The calculations cover 6 crystals that contain rhenium. They were run with mBJ in VASP. The table collects the resulting minimum direct gaps. The geometries come from an earlier relaxation with r2SCAN. The mean atomic mass is not a calculated result. It follows directly from the formula.

| crystal | structure | mean atomic mass (u) | minimum direct gap (eV) |
|---|---|---|---|
| LiRePb2O6 | Fm-3m | 70.35 | 2.4 |
| Ba2LiReO6 | Fm-3m | 56.38 | 2.9 |
| Sr2LiReO6 | Fm-3m | 46.44 | 2.8 |
| Re2MoSe4 | P1 | 112.04 | 1.4 |
| Ca2LiReO6 | Fm-3m | 36.93 | 2.7 |
| ReTeS | F-43m | 115.29 | 0.8 |

Crystals with a larger minimum direct gap mostly have a lower mean atomic mass. This is a tendency, not a strict rule. Ba2LiReO6 and Ca2LiReO6 do not fit the tendency. Ba2LiReO6 has a larger minimum direct gap (2.9 eV, against 2.7 eV for Ca2LiReO6). Its mean atomic mass is higher all the same (56.38 u, against 36.93 u). The minimum direct gap is largest for Ba2LiReO6 (2.9 eV). It is smallest for ReTeS (0.8 eV).